Films with (0001) faces: maximum atomic spin moment and surface energy

Each row is one of 11 films with (0001) faces. The columns give the maximum atomic spin moment and surface energy. These are calculated values, obtained with PBEsol in VASP 6.6.1.

| crystal | crystal structure | film | max. spin moment of an atom (μB) | surface energy (J/m²) |
|---|---|---|---|---|
| Mn3Ge(0001) | P6_3/mmc | 4.1 Å | 0.895 | 2.01 |
| VSi2(0001) | P6_422 | 10.6 Å | 0.992 | 2.42 |
| Fe3Mo(0001) | P6_3/mmc | 8.1 Å | 1.388 | 2.94 |
| CoIr2(0001) | CdI2 type | 19.1 Å | 1.504 | 2.25 |
| Co(0001) | hcp | 17.8 Å | 1.682 | 2.52 |
| CoNi2(0001) | CdI2 type | 18.0 Å | 1.711 | 2.20 |
| CoNi3(0001) | P6_3/mmc | 6.0 Å | 1.860 | 2.27 |
| Nd2O3(0001) | P-3m1 | 6.0 Å | 2.856 | 0.79 |
| CrSn2(0001) | P6_222 | 7.4 Å | 3.291 | 0.58 |
| Li2MnO2(0001) | P-3m1 | 15.7 Å | 4.418 | 0.47 |
| Gd2O3(0001) | P-3m1 | 5.8 Å | 6.776 | 0.87 |

Sorting by surface energy roughly reverses the order by maximum atomic spin moment. Crystals with a higher surface energy mostly have a smaller maximum atomic spin moment. Compare Co(0001) and Mn3Ge(0001). Co(0001) has the higher surface energy, 2.52 J/m² against 2.01 J/m². But its maximum atomic spin moment is larger, 1.682 μB against 0.895 μB. Gd2O3(0001) and CrSn2(0001) are another exception. Gd2O3(0001) has the higher surface energy (0.87 J/m² against 0.58 J/m²), but its maximum atomic spin moment is larger: 6.776 μB against 3.291 μB. The surface energy is highest for Fe3Mo(0001) and lowest for Li2MnO2(0001). The values are 2.94 J/m² and 0.47 J/m². For the 3 crystals that contain oxygen, the surface energy averages 0.71 J/m². For the remaining crystals it averages 2.15 J/m².